**Comparing point defects in crystals that contain indium by change in volume per atom and distance to the site's neighbours**

This page gives calculated change in volume per atom and distance to the site's neighbours for 13 point defects in crystals that contain indium. The calculations were done in GPAW 26.7.0 at the PBE level.

\begin{tabular}{lrrrr}
\hline
crystal & crystal structure & defect & change in volume (\%) & mean distance to neighbours (Å) \\
\hline
Al2GaIn2As5 & R3m & Si-doped, cell of 30 atoms & -0.25 & 2.524 \\
In2BiSb & P4mm & 25\% Sn & -0.88 & 3.222 \\
Al4InAs2P3 & R3m & Se-doped, cell of 30 atoms & 1.07 & 2.584 \\
InH2F & P4/mmm & Hg-doped, cell of 32 atoms & 0.06 & 1.808 \\
Al2Ga3InAs6 & P3m1 & Cd-doped, cell of 48 atoms & 0.63 & 2.615 \\
GaInSe2 & P4/mmm & Sb-doped, cell of 32 atoms & 0.55 & 2.915 \\
K2NaInP2 & C2/c & Mg-doped, cell of 24 atoms & -1.02 & 2.664 \\
GaIn2As3 & P3m1 & 5.56\% Te & 2.17 & 2.906 \\
InCuSeS & R3m & Pb-doped, cell of 28 atoms & 1.95 & 2.903 \\
AlGaInAs3 & P3m1 & B-doped, cell of 24 atoms & -3.61 & 2.221 \\
AlInP2 & R3m & Sn-doped, cell of 28 atoms & 0.31 & 2.570 \\
ScInCu2O4 & P-3m1 & 12.5\% Zn & 0.86 & 1.918 \\
In2Ge2O7 & C2/m & 4.76\% N & 0.11 & 1.840 \\
\hline
\end{tabular}

In this table the distance to the site's neighbours and the change in volume per atom do not seem to be related in any clear way. GaIn2As3 with 5.56% Te comes out with the largest change in volume per atom, at 2.17 %, while B-doped AlGaInAs3 has the smallest change in volume per atom, at -3.61 %.